## Values of band gaps in crystals of space group Cm that contain oxygen

What follows is a table of band gaps for 6 crystals of space group Cm that contain oxygen, computed with AM05 in Quantum ESPRESSO. The crystal structures themselves had been relaxed beforehand with a different method, PBE. Unlike the other columns, the mean atomic mass is simply worked out from the formula and is not a computed result.

```
crystal	mean atomic mass (u)	band gap (eV)
ScAlO3	23.99	3.86
Sc2GaInO6	37.04	2.57
Mg3ZnO4	25.29	2.49
AlGa3O6	33.21	2.43
ScAlGaInO6	35.25	2.38
Tl6BiSbO6	118.07	1.32
```

As a rough guide, the crystals whose mean atomic mass is higher are mostly the ones whose band gap is smaller. Compare Sc2GaInO6 with AlGa3O6: the mean atomic mass is 37.04 u for Sc2GaInO6 and 33.21 u for AlGa3O6, so Sc2GaInO6 has the higher mean atomic mass. Even so, its band gap of 2.57 eV is larger than the 2.43 eV of AlGa3O6. The band gap is largest for ScAlO3 (3.86 eV) and smallest for Tl6BiSbO6 (1.32 eV).